Crystals that contain phosphorus, with calculated shear modulus, formation energy and band gap

This entry gives shear modulus, formation energy and band gap for 9 crystals that contain phosphorus. The values come from PBEsol calculations in VASP 6.6.1.

```
crystal     structure  shear modulus (GPa)  formation energy (eV/atom)  band gap (eV)
Cd2SnPbP4         I-4                 27.3                       0.019            0.0
In6Sb2AsP3       P3m1                 23.9                      −0.111            0.0
Ga4InSb4P         I-4                 31.4                      −0.138            0.1
K3P          P6_3/mmc                  7.0                      −0.222            0.2
Al6Sb3As2P         Cm                 33.6                      −0.242            0.4
AlIn4P5           R3m                 34.3                      −0.260            0.9
Ga4SbP3        P6_3mc                 45.1                      −0.286            0.5
Mg6AsP3          R-3m                 37.8                      −0.463            0.5
TaNbP2             Pc                123.1                      −1.066            0.0
```

TaNbP2 has the highest shear modulus in the table, 123.1 GPa. K3P has the lowest shear modulus, 7.0 GPa. There is a tendency here. Crystals with a higher formation energy usually have a lower shear modulus. Cd2SnPbP4 goes against this: its formation energy is higher than that of K3P (0.019 eV/atom against −0.222 eV/atom), yet its shear modulus is higher (27.3 GPa against 7.0 GPa).